### Results for crystals of two elements: volume per atom, transverse speed of sound and estimated Vickers hardness

We calculate the volume per atom, transverse speed of sound and estimated Vickers hardness of 11 crystals of two elements with r2SCAN, using VASP 6.6.1, and collect the values in the table below.

| crystal | structure | volume per atom (Å³) | transverse speed of sound (km/s) | estimated Vickers hardness (GPa) |
|---|---|---|---|---|
| InAs | zinc blende | 28.509 | 2.28 | 4.3 |
| InP | wurtzite | 25.715 | 2.70 | 5.2 |
| SiSn | I2_12_12_1 | 26.843 | 3.03 | 6.3 |
| SiSn | zinc blende | 27.206 | 3.04 | 6.4 |
| Si5Sn3 | P-43m | 25.211 | 3.39 | 7.1 |
| Si3Ge5 | Amm2 | 22.901 | 3.41 | 7.1 |
| Si3Ge5 | P-43m | 21.661 | 3.81 | 9.4 |
| Si2Ge | P3m1 | 20.919 | 4.40 | 10.0 |
| Si3Ge | P-4m2 | 20.742 | 4.57 | 9.9 |
| Si3C | Imm2 | 14.846 | 5.96 | 14.4 |
| Si3C | Cmcm | 14.863 | 6.04 | 14.8 |

The transverse speed of sound ranges from 2.28 km/s for InAs to 6.04 km/s for Si3C (Cmcm). In general, the transverse speed of sound rises with the estimated Vickers hardness, although not in every case. Si2Ge departs from this tendency: its estimated Vickers hardness is higher than that of Si3Ge (10.0 GPa against 9.9 GPa), yet its transverse speed of sound is lower (4.40 km/s against 4.57 km/s).